## Longitudinal speeds of sound across crystals that contain hafnium

The table lists longitudinal speeds of sound for 11 crystals that contain hafnium, calculated with PET-OMat-S in UPET. Mean atomic masses follow from the chemical formulas and are not results of the calculations.

```
crystal              longitudinal speed of sound (km/s)  mean atomic mass (u)
ZrHfN2 (P2/m)                                       6.4                  74.4
HfCrWN3 (P3m1)                                      5.5                  76.1
Hf6C5 (C2/m)                                        5.7                 102.8
Hf3Nb2N5 (R-3m)                                     6.1                  79.1
ZrHf2TiN4 (I4/mmm)                                  6.6                  69.0
HfTiW2Si4 (Pm)                                      5.6                  88.3
HfV2WN4 (P3m1)                                      7.4                  65.0
HfTiN2 (P-3m1)                                      6.5                  63.6
HfNbN2 (P-3m1)                                      6.7                  74.9
Hf2SiGeO8 (I-4m2)                                   6.9                  48.8
HfTi5Cr2N8 (I4/mmm)                                 7.9                  39.6
```

The longitudinal speed of sound and the mean atomic mass largely run against each other: a higher longitudinal speed of sound usually comes with a lower mean atomic mass. Against this tendency, Hf6C5 has a higher longitudinal speed of sound than HfCrWN3 (5.7 km/s against 5.5 km/s) and still a higher mean atomic mass (102.8 u against 76.1 u). HfTi5Cr2N8 has the highest longitudinal speed of sound in the table, 7.9 km/s. The lowest longitudinal speed of sound, 5.5 km/s, belongs to HfCrWN3.